## Calculated band gap and effective hole mass of crystals of two elements

For 10 crystals of two elements, the band gap and effective hole mass were calculated with LDA, using GPAW. The results are given in the following table. These calculations were performed on structures relaxed in advance with r2SCAN+D3(BJ).

```
crystal  structure  band gap (eV)  hole mass (mₑ)
HCl         Cmc2_1           5.36           1.453
BeBr2         Ibam           4.94           2.593
BeI2          Ibam           3.87           2.221
SiBr4       P2_1/c           3.81           2.475
MgI2     CdI2 type           3.45           0.648
ZrI4          P2/c           1.68           0.662
CuI           P3m1           1.37           0.634
GaTe          C2/m           0.87           0.298
MoSe2          R3m           0.81           0.944
Bi2S3         Pnnm           0.45           0.422
```

The largest effective hole mass in the table was found for BeBr2 (2.593 mₑ), the smallest for GaTe (0.298 mₑ). Crystals with a larger effective hole mass generally also had a larger band gap. An exception to this tendency was SiBr4: its effective hole mass was larger than that of HCl (2.475 mₑ against 1.453 mₑ), yet its band gap was smaller (3.81 eV against 5.36 eV).